**The minimum direct gap, density and volume per atom of crystals of space group Cmm2**

The minimum direct gap, density and volume per atom of 15 crystals of space group Cmm2 are shown below. They were computed with VASP 6.6.1 at the r2SCAN level. Unlike the other values, the mean atomic mass follows directly from the formula.

```
crystal        minimum direct gap (eV)  density (g/cm³)  mean atomic mass (u)  volume per atom (Å³)
Mg3CdTe2S2                         1.9              3.7                  63.1                 28.23
V2MoO8                             1.6              3.8                  29.6                 13.00
Sc3Al3Ga2N8                        3.1              4.0                  29.2                 12.13
Nb2MoO8                            2.0              4.4                  37.3                 14.00
MgSn2O3                            1.8              4.8                  51.6                 17.81
In5CuSe4S4                         0.5              4.8                  77.3                 26.55
SiGe7                              0.2              5.0                  67.1                 22.39
In8Te6SeS                          0.2              5.8                 112.2                 32.06
Ba3ZrTi2O9                         2.8              6.0                  49.5                 13.65
Zn2CdHgTe2Se2                      0.6              6.2                 107.1                 28.75
Mg2BiSb3O12                        1.1              6.5                  45.3                 11.57
Hf2TiSiO8                          2.5              7.3                  46.7                 10.69
TaAu3Te2S2                         1.5              8.0                 136.4                 28.33
TiIr2WO8                           0.9              9.4                  62.0                 10.98
TaVIr2O8                           0.5              9.5                  62.0                 10.82
```

Of the crystals in the table, In8Te6SeS has the largest volume per atom, at 32.06 Å³. Hf2TiSiO8 has the smallest, at 10.69 Å³. Most crystals with a larger volume per atom also show a higher mean atomic mass. Nb2MoO8 and TaVIr2O8 are an exception. Nb2MoO8 has the larger volume per atom (14.00 Å³ against 10.82 Å³). Yet its mean atomic mass is lower, at 37.3 u against 62.0 u. Sc3Al3Ga2N8 is another exception. Its volume per atom of 12.13 Å³ is larger than that of Hf2TiSiO8 (10.69 Å³), yet its mean atomic mass of 29.2 u is lower than the 46.7 u of Hf2TiSiO8. The table holds 4 crystals that contain tellurium. The mean volume per atom is 29.34 Å³ for these and 14.87 Å³ for the rest. A similar volume per atom does not mean a similar mean atomic mass. Mg3CdTe2S2 and Zn2CdHgTe2Se2 have a volume per atom of 28.23 Å³ and 28.75 Å³, but a mean atomic mass of 63.1 u and 107.1 u.